**Calculated refractive index and density for crystals that contain chlorine**

For this report, 8 crystals that contain chlorine were studied. Their refractive index and density, as calculated with PBE in VASP 6.6.1, are shown in the table.

| crystal | structure | long-wavelength refractive index | density (g/cm³) |
|---|---|---|---|
| Na2TiCl6 | Fm-3m | 1.87 | 2.223 |
| K3BrCl2 | P-3m1 | 1.62 | 2.480 |
| CsKCl2 | P4/mmm | 1.52 | 2.567 |
| Na2BrCl | R-3m | 1.63 | 2.669 |
| Li2BrCl | R-3m | 1.79 | 2.830 |
| Li2ICl | P4/mmm | 1.87 | 3.225 |
| Cs2AgBiCl6 | Fm-3m | 2.00 | 4.032 |
| LaLuCl2O2 | Imma | 2.07 | 6.217 |

There is a general tendency for the refractive index and the density to rise together, so a higher refractive index usually comes with a higher density. Na2TiCl6 departs from this tendency: its refractive index is higher than that of Na2BrCl (1.87 against 1.63), yet its density is lower (2.223 g/cm³ against 2.669 g/cm³). Of the crystals in the table, LaLuCl2O2 has the highest refractive index, at 2.07, and CsKCl2 has the lowest refractive index, at 1.52.